# Crystals of space group Pmm2: Poisson's ratio, electronic permittivity, shear modulus and static permittivity

In this section we look at 6 crystals of space group Pmm2, whose Poisson's ratio, electronic permittivity, shear modulus and static permittivity were calculated with PBE+D3(BJ) in VASP 6.6.1 and are given in the table below.

```
crystal     Poisson's ratio  electronic relative permittivity  shear modulus (GPa)  static relative permittivity
Al2Se2BrCl           0.1845                              5.62                   24                          14.2
WMo3S8               0.2045                             12.44                   47                          12.6
ZnSn3O4              0.2450                              7.30                   19                          16.5
AlB3PN3              0.2531                              6.71                   61                           9.7
ZnCdI2Br2            0.3019                              4.27                    7                           8.0
MgCdI2Br2            0.3181                              3.76                    6                           7.1
```

The table suggests that the static permittivity generally runs against the Poisson's ratio: crystals whose Poisson's ratio is higher mostly have a static permittivity that is lower. Looking closely, ZnSn3O4 and Al2Se2BrCl do not fit the pattern. The Poisson's ratio is 0.2450 for ZnSn3O4 and 0.1845 for Al2Se2BrCl, while the static permittivity is 16.5 for ZnSn3O4 and 14.2 for Al2Se2BrCl, so the static permittivity of ZnSn3O4 is higher. The Poisson's ratio is highest for MgCdI2Br2, where it reaches 0.3181, and lowest for Al2Se2BrCl, where it comes to 0.1845.